# Crystals of four elements compared by formation energy, Poisson's ratio and maximum zone-centre phonon frequency without LO shift

Here we compare 10 crystals of four elements. We calculate their formation energy, Poisson's ratio and maximum zone-centre phonon frequency without LO shift with PET-MAD-S 1.6, using UPET.

```
crystal      structure  formation energy (eV/atom)  Poisson's ratio  max. phonon at Γ, no LO shift (cm⁻¹)
CdHg3SeS3         Amm2                      -0.369             0.39                                274.37
Hf2TaCN2            Pm                      -1.491             0.25                                644.43
NbVSiC             R3m                      -0.492             0.29                                651.70
SrAgBiSe3       P2_1/m                      -0.983             0.29                                159.04
Al2Ga3InSb6         Cm                      -0.233             0.26                                316.49
Zn5Hg3SeS7        P3m1                      -0.679             0.34                                331.45
Al4SbAsP2          R3m                      -0.531             0.26                                435.31
Al2Cu2TeS3          C2                      -0.813             0.31                                419.36
TaWMo2As4         Pmm2                      -0.241             0.24                                284.96
Al2InAsP4         P3m1                      -0.297             0.33                                428.93
```

We find the highest Poisson's ratio for CdHg3SeS3, at 0.39, and the lowest Poisson's ratio for TaWMo2As4, at 0.24. In this table, the maximum zone-centre phonon frequency without LO shift and the Poisson's ratio show no clear relation. With a maximum zone-centre phonon frequency without LO shift of 435.31 cm⁻¹ for Al4SbAsP2 and 428.93 cm⁻¹ for Al2InAsP4, the two are close. Their Poisson's ratio is not: 0.26 and 0.33. The 3 crystals that contain sulfur have a mean Poisson's ratio of 0.35, while the others average 0.27.